Using GPAW at the PBE level, the density of states near the Fermi level and volume per atom were computed for 15 crystals that contain carbon, and the table below reports them. No calculation is needed for the mean atomic mass, since it follows from the formula alone.

```
crystal,mean atomic mass (u),DOS within 0.2 eV of the Fermi level (states/eV per atom),volume per atom (Å³)
Ge7C (Amm2),65.1,0.1,20.8
Hf3TaC4 (Pm-3m),95.6,0.2,12.2
Si2GeC (P6_3mc),35.2,0.2,15.6
VSi3C4 (P3m1),22.9,0.2,10.9
TaWCN (P3m1),97.7,0.3,10.8
HfTa4NbC4 (C2/m),104.3,0.3,13.1
TaWC (P3m1),125.6,0.3,13.3
TaNb2C3 (P-3m1),67.1,0.3,11.2
TaNb2CN2 (Immm),67.8,0.4,10.9
WSi2C3 (Imm2),46.0,0.5,11.4
Ti4ZnPbC2 (P-6m2),61.0,0.5,14.8
V2C (CdI2 type),38.0,0.5,11.0
VMoC2 (P4/mmm),42.7,0.6,9.8
K2Ge2CS (P3m1),44.6,0.7,21.6
K2Pb2CS (P3m1),89.4,0.8,29.3
```

Looking at the volume per atom column, K2Pb2CS stands at the top with 29.3 Å³, whereas VMoC2, at 9.8 Å³, has the smallest volume per atom of the table. The mean atomic mass gives little indication of the volume per atom here, since the two do not follow each other in any clear way.